We calculated the mean nearest-neighbour distance and minimum direct gap of 19 crystals that contain oxygen with r2SCAN, running the calculations in VASP. The table gathers the results. The mean atomic mass was not calculated in the usual sense. You can get it from the formula alone.

```
crystal                    mean nearest-neighbour distance (Å)  minimum direct gap (eV)  mean atomic mass (u)
FeBO3 (R-3c)                                              1.51                      1.7                  22.9
ZrTi2O6 (P-3m1)                                           2.06                      2.1                  31.4
HfSi3O8 (C2/m)                                            1.80                      4.1                  32.6
Ca2ZnMoO6 (I4/m)                                          2.02                      2.5                  33.7
MgZn3O4 (P3m1)                                            1.97                      1.7                  35.6
Sc2CdO4 (spinel)                                          2.14                      3.4                  38.0
Cd2As2O7 (C2/m)                                           1.79                      2.8                  44.2
TaVO5 (Cmcm)                                              1.81                      1.4                  44.6
Ge3PbO8 (Immm)                                            1.91                      1.1                  46.1
Sr2ZrSnO6 (P4/mmm)                                        2.21                      3.7                  48.1
MgSn2TeO6 (Fm-3m)                                         2.11                      2.6                  48.5
SrSnO3 (cubic perovskite)                                 2.20                      3.0                  50.9
Ce2ZrO6 (P-3m1)                                           2.26                      2.1                  51.9
WSnO5 (C2)                                                1.90                      2.8                  54.6
Ca2TaBiO6 (Fm-3m)                                         2.20                      2.3                  56.6
RbScHf2O6 (Amm2)                                          2.09                      4.1                  58.3
YCu3Bi2O6 (C2/m)                                          1.95                      1.9                  66.1
KHf2BiO6 (Fm-3m)                                          2.22                      1.4                  70.1
Ba4Hf5PbO15 (P4/mmm)                                      2.25                      4.0                  75.6
```

If you look for a link between mean nearest-neighbour distance and minimum direct gap here, you will not find a clear one.